The following table gathers calculated substitution energy and change in volume per atom for 12 arsenic-doped crystals. The calculations were performed in UPET 0.3.1 at the PET-OMAD-S level.

```
crystal        crystal structure                                                                defect  substitution energy (eV)  change in volume (%)
Ti7PtSi8                      Pm                                            As-doped, cell of 32 atoms                      0.49                   1.0
La2Sb                     I4/mmm                                            As-doped, cell of 30 atoms                     -0.35                  -1.3
Nb2WSi3C6                   P3m1                                            As-doped, cell of 48 atoms                      1.81                   2.9
Ir2P                antifluorite                                            As-doped, cell of 24 atoms                      1.63                   1.3
W5Si6Ge4                      Cm                                            As-doped, cell of 30 atoms                      0.29                   0.1
Ge3Sn                       P3m1                                            As-doped, cell of 36 atoms                     -0.08                   0.3
Si3Ge5                        Cm                                            As-doped, cell of 32 atoms                      0.40                   0.8
Ba3Zn3P2TeO14               P321                                            As-doped, cell of 46 atoms                      4.47                   1.3
PdSe2                       Pa-3                                            As-doped, cell of 24 atoms                     -0.18                  -0.4
PtSi                        Pnma                                            As-doped, cell of 32 atoms                      1.18                   1.0
Si3GeC4                     P3m1                                            As-doped, cell of 32 atoms                      2.84                   4.8
Pb2SeS                    P4/mmm  As-doped, +0.75% biaxial strain in the (001) plane, cell of 32 atoms                      1.26                  -0.2
```

The extremes of substitution energy are found in As-doped Ba3Zn3P2TeO14 (4.47 eV) and As-doped La2Sb (-0.35 eV). Taken as a whole, the table shows the change in volume per atom increasing with the substitution energy, albeit not in every case. Compare As-doped Pb2SeS with As-doped Si3Ge5. With 1.26 eV against 0.40 eV, As-doped Pb2SeS has a higher substitution energy, yet its change in volume per atom of -0.2 % is smaller than the 0.8 % of As-doped Si3Ge5.